Here the calculated density of states near the Fermi level, distance to the site's neighbours and change in volume per atom are shown for 8 point defects in crystals that contain aluminium. The values come from PBEsol calculations carried out in the unnamed code.

| crystal | crystal structure | defect | DOS within 0.4 eV of the Fermi level (states/eV per atom) | mean distance to neighbours (Å) | change in volume (%) |
|---|---|---|---|---|---|
| Nb4Al3 | P6/mmm | Sn-doped, cell of 28 atoms | 0.8 | 2.86 | 1.17 |
| ThAl2Au2 | P4/nmm | Cu-doped, cell of 30 atoms | 0.4 | 2.44 | -0.96 |
| TiAl | P4/mmm | Si-doped, cell of 32 atoms | 0.8 | 2.77 | -0.84 |
| MnAl12 | Im-3 | Ga-doped, cell of 26 atoms | 0.3 | 2.77 | -0.09 |
| AlAs | NiAs type | Cd-doped, cell of 48 atoms | 0.3 | 2.74 | 0.99 |
| ZrAl3 | I4/mmm | Pb-doped, cell of 40 atoms | 0.3 | 2.97 | 1.41 |
| Al | hcp | 3.12% In | 0.4 | 2.93 | 2.00 |
| AlIn2Sb2As | P3m1 | 12.5% Si | 0.1 | 2.62 | -1.50 |

The distance to the site's neighbours ranges from 2.44 Å for Cu-doped ThAl2Au2 to 2.97 Å for Pb-doped ZrAl3. The change in volume per atom mostly follows the distance to the site's neighbours, so that a larger distance to the site's neighbours tends to come with a larger change in volume per atom. One exception is Si-doped TiAl compared with Cd-doped AlAs: its distance to the site's neighbours is larger, 2.77 Å against 2.74 Å, but its change in volume per atom of -0.84 % is smaller than the 0.99 % of Cd-doped AlAs.